## Calculated elastic constant C33, mean nearest-neighbour distance and minimum optical phonon frequency of crystals of space group P4/mmm that contain oxygen

The following table contains calculated values of elastic constant C33, mean nearest-neighbour distance and minimum optical phonon frequency for 11 crystals of space group P4/mmm that contain oxygen. The calculations were carried out in MACE with MACE-MPA-0.

| crystal | C33 (GPa) | mean nearest-neighbour distance (Å) | min. optical phonon at Γ (cm⁻¹) |
|---|---|---|---|
| RbLaSi2O6 | 277.6 | 2.004 | 139.89 |
| BaSrGe2O6 | 249.8 | 2.104 | 117.52 |
| Sr2FeNiO6 | 194.9 | 2.078 | 89.80 |
| Sr3Fe2CuO6 | 140.3 | 2.174 | 73.76 |
| Ba3Nb2SnO9 | 243.5 | 2.253 | 62.28 |
| Sr2TiZnO6 | 237.6 | 2.123 | −61.86 |
| CaTa3Pb2O9 | 321.2 | 2.173 | −86.84 |
| CsHf2InO6 | 319.7 | 2.241 | −106.27 |
| Mg5HgO6 | 149.7 | 2.101 | −120.59 |
| CaZrSeO2 | 143.5 | 2.387 | −203.73 |
| CaZrSO2 | 62.7 | 2.341 | −231.38 |

- Of all crystals in the table, RbLaSi2O6 has the highest minimum optical phonon frequency, 139.89 cm⁻¹, while CaZrSO2 has the lowest minimum optical phonon frequency, −231.38 cm⁻¹.
- It can be seen that minimum optical phonon frequency and mean nearest-neighbour distance mostly run in opposite directions: the crystals with a higher minimum optical phonon frequency usually have a smaller mean nearest-neighbour distance.
- The trend does not hold everywhere. Compared with Mg5HgO6, Sr3Fe2CuO6 has a higher minimum optical phonon frequency (73.76 cm⁻¹ against −120.59 cm⁻¹), but its mean nearest-neighbour distance is larger (2.174 Å against 2.101 Å).
- The table can be split into the 3 crystals that contain calcium and the rest. The mean minimum optical phonon frequency is −173.98 cm⁻¹ for the first group and 24.32 cm⁻¹ for the second.

Some frequencies in the table are printed with a minus sign. These are imaginary frequencies, and their presence shows that the structure cannot be stable in this form.